Calculated formation energy, minimum optical phonon frequency, maximum zone-centre phonon frequency without LO shift and bulk modulus of crystals that contain antimony

The 6 crystals that contain antimony in the table below are compared by their formation energy, minimum optical phonon frequency, maximum zone-centre phonon frequency without LO shift and bulk modulus, which were computed with VASP at the PBE level.

| crystal | formation energy (eV/atom) | min. optical phonon at Γ (cm⁻¹) | max. phonon at Γ, no LO shift (cm⁻¹) | bulk modulus (GPa) |
|---|---|---|---|---|
| In5Sb3As2 (I-4m2) | -0.15 | 36.8 | 194.6 | 41 |
| GaIn4Sb3As2 (R3m) | -0.13 | 26.2 | 204.2 | 41 |
| GaIn2Sb2As (Imm2) | -0.15 | 39.1 | 210.3 | 42 |
| In4SbP3 (P3m1) | -0.16 | 29.0 | 303.3 | 51 |
| Al3InSb4 (Pmm2) | -0.15 | 44.6 | 315.8 | 46 |
| NaSbO3 (cubic perovskite) | -1.47 | 72.4 | 714.1 | 144 |

In most cases, the crystals with a higher bulk modulus are the ones whose formation energy is lower, so the two properties tend to change in opposite directions.